### Computed minimum direct gaps for crystals of space group I-4m2 that contain arsenic

For 14 crystals of space group I-4m2 that contain arsenic, we calculated the minimum direct gaps. The calculations used PBE0 and were carried out in VASP. These calculations start from structures relaxed with PBEsol. The calculations did not produce the mean atomic mass. It follows from the formula of each crystal.

```
crystal     mean atomic mass (u)  minimum direct gap (eV)
AlGa4As4N                     62                    1.587
In3SbAs2                     103                    0.753
Ga3AsP2                       58                    2.881
AlIn2As3                      80                    1.712
Ga5SbAs2P2                    68                    2.004
Ga3Sb2As                      88                    1.290
AlB2As3                       46                    2.082
AlGa4As4P                     64                    2.355
Al3AsP2                       36                    3.283
GaIn2As3                      87                    1.145
Al3SbAs2                      59                    2.560
Ga2InB2As5                    65                    1.632
In3AsP2                       80                    1.645
Ga3SbAs2                      80                    1.483
```

Look down the table, and a pattern appears. A higher mean atomic mass generally goes with a smaller minimum direct gap. AlIn2As3 and AlGa4As4N go against this tendency. AlIn2As3 has the higher mean atomic mass, 80 u against 62 u. Yet its minimum direct gap is larger, 1.712 eV against 1.587 eV.